Calculated values of the electron affinity and mean nearest-neighbour distance follow for 10 films that contain gallium. The method is r2SCAN, and the program is VASP 6.6.1.

```
crystal,crystal structure,film,electron affinity (eV),mean nearest-neighbour distance (Å)
GaAlN2(010),Cm,6.3 Å,3.32,1.84
Al4GaAsP4(010),Cm,7.8 Å,4.20,2.34
AlGa2Sb3(100),Imm2,4.3 Å,3.78,2.61
GaTlTe2(100),I4/mcm,8.4 Å,4.53,2.84
GaSb(10-10),wurtzite,11.2 Å,4.03,2.62
LiGaSe2(110),I-42d,10.4 Å,3.45,2.40
Al2GaBi3(010),Imm2,20.2 Å,4.13,2.75
GaHgSbTe(11-20),R3m,4.4 Å,3.86,2.64
GaN(110),rock salt,13.4 Å,4.61,2.05
Al3Ga2P5(010),Cm,5.8 Å,5.03,2.33
```

Sorting by the mean nearest-neighbour distance does not give any clear pattern in the electron affinity. Highest value of electron affinity: Al3Ga2P5(010), 5.03 eV. Lowest value: GaAlN2(010), 3.32 eV.